## Crystals of three elements: shear modulus, formation energy, mean nearest-neighbour distance and bulk modulus

Listed below are 11 crystals of three elements together with their shear modulus, formation energy, mean nearest-neighbour distance and bulk modulus, as calculated in MACE 0.3.16 at the MACE-MPA-0 level.

| crystal | shear modulus (GPa) | formation energy (eV/atom) | mean nearest-neighbour distance (Å) | bulk modulus (GPa) |
|---|---|---|---|---|
| Cd6SeS5 (Cm) | 15 | −0.6454 | 2.582 | 48.78 |
| GaIn3As4 (Pmm2) | 22 | −0.2602 | 2.593 | 53.76 |
| InCuAg2 (P3m1) | 19 | 0.1120 | 2.777 | 73.58 |
| EuGd2O3 (Imm2) | 32 | −2.9163 | 2.304 | 77.60 |
| CaZnCu4 (P-6m2) | 36 | −0.1537 | 2.601 | 77.98 |
| Al4CuRh (P4/mmm) | 53 | −0.3891 | 2.532 | 110.63 |
| Zn4CdO5 (Cm) | 35 | −1.4706 | 2.022 | 117.07 |
| Th3HfPd12 (P-3m1) | 60 | −0.9240 | 2.885 | 157.05 |
| TaNbP2 (Pc) | 122 | −0.9226 | 2.506 | 214.10 |
| CaSiO3 (cubic perovskite) | 170 | −2.9446 | 1.950 | 224.64 |
| SiGeO4 (P-42_1m) | 166 | −2.2737 | 1.800 | 243.79 |

The largest mean nearest-neighbour distance in the table belongs to Th3HfPd12, at 2.885 Å, and the smallest to SiGeO4, at 1.800 Å. There is a tendency, rather than a strict rule, for a larger mean nearest-neighbour distance to accompany a higher formation energy. The trend does not hold for Th3HfPd12 and GaIn3As4. Although the mean nearest-neighbour distance of Th3HfPd12 is larger (2.885 Å against 2.593 Å), its formation energy of −0.9240 eV/atom is lower than the −0.2602 eV/atom of GaIn3As4.